For 8 point defects in crystals that contain niobium, the maximum gap near the Fermi level, maximum shift of a host atom, outward shift of the neighbours and defect formation energy were computed with PBEsol, using VASP 6.6.1. The results are given in the table.

\begin{tabular}{lrrrrrr}
\hline
crystal & crystal structure & defect & max. gap near the Fermi level (eV) & max. shift of a host atom (Å) & mean outward shift of neighbours (Å) & defect formation energy (eV) \\
\hline
LiNbO3 & R3c & Nb-on-Li antisite, cell of 40 atoms & 2.6 & 0.14 & -0.02 & 2.3 \\
KNbO3 & Amm2 & O vacancy (5-fold site), cell of 29 atoms & 1.7 & 0.15 & 0.08 & 5.5 \\
NbPO5 & P4/nmm & O vacancy (next to 1 Nb), cell of 27 atoms & 2.9 & 0.32 & 0.32 & 5.9 \\
K2TaNbO6 & P4/mmm & K vacancy, cell of 29 atoms & 1.6 & 0.09 & 0.02 & 4.4 \\
Na2TaNbO6 & R-3 & Nb vacancy, cell of 39 atoms & 1.7 & 0.33 & -0.03 & 17.9 \\
Li2TaNbO6 & R-3 & Nb vacancy, cell of 39 atoms & 2.1 & 0.19 & 0.06 & 18.5 \\
Ta3NbO10 & Pm & Nb-on-Ta antisite (site 3 of 3), cell of 28 atoms & 1.7 & 0.03 & 0.00 & 0.5 \\
NbFeSb & half-Heusler & Sb-on-Fe antisite, cell of 24 atoms & 0.4 & 0.24 & 0.20 & 8.0 \\
\hline
\end{tabular}

Looking at the outward shift of the neighbours column, the largest value is 0.32 Å for the O vacancy in NbPO5 and the smallest is -0.03 Å for the Nb vacancy in Na2TaNbO6. The outward shift of the neighbours and the maximum shift of a host atom do not appear to be related in any clear way for these crystals. If we separate out the 4 crystals that contain tantalum, their mean outward shift of the neighbours comes to 0.01 Å, against 0.15 Å for the rest.

All defects considered here are neutral. Their energies refer to exchange of atoms with the pure elements.